# Computed values for hydrogen interstitials: maximum atomic spin moment and maximum gap near the Fermi level

These are my PBE results from SIESTA 5.4.2 for 12 hydrogen interstitials, listing the maximum atomic spin moment and maximum gap near the Fermi level of each. For the structures I used PBEsol relaxations done in advance, with a different method from the one used here.

| crystal | crystal structure | defect | max. spin moment of an atom (μB) | max. gap near the Fermi level (eV) |
|---|---|---|---|---|
| Si2CO6 | C2 | H interstitial, cell of 37 atoms | 0.56 | 2.9 |
| SiO2 | P3_221 | H interstitial, cell of 28 atoms | 0.53 | 3.6 |
| W3MoO12 | P4 | H interstitial, cell of 33 atoms | 0.71 | 0.7 |
| YNbO4 | P2/c | H interstitial, cell of 25 atoms | 0.48 | 3.2 |
| NaRhO2 | R-3m | H interstitial, cell of 29 atoms | 0.56 | 0.6 |
| YAlO3 | R32 | H interstitial, cell of 41 atoms | 0.34 | 3.6 |
| AlN | wurtzite | H interstitial, cell of 49 atoms | 0.48 | 2.5 |
| Mg3B2O6 | Pnnm | H interstitial, cell of 45 atoms | 0.27 | 3.0 |
| ScIn2Cu3O6 | C2/m | H interstitial, cell of 37 atoms | 0.20 | 0.7 |
| LiHS | Ama2 | H interstitial, cell of 49 atoms | 0.52 | 3.4 |
| K2Na3F5 | R-3m | H interstitial, cell of 31 atoms | 0.57 | 2.6 |
| MgZnSe2 | P3m1 | H interstitial, cell of 37 atoms | 0.40 | 1.0 |

As far as I can tell, the maximum gap near the Fermi level doesn't follow the maximum atomic spin moment here, in either direction. The H interstitial in NaRhO2 and the H interstitial in K2Na3F5 are a good example that a similar maximum atomic spin moment doesn't mean a similar maximum gap near the Fermi level. The maximum atomic spin moment values are 0.56 μB and 0.57 μB, the maximum gap near the Fermi level values 0.6 eV and 2.6 eV.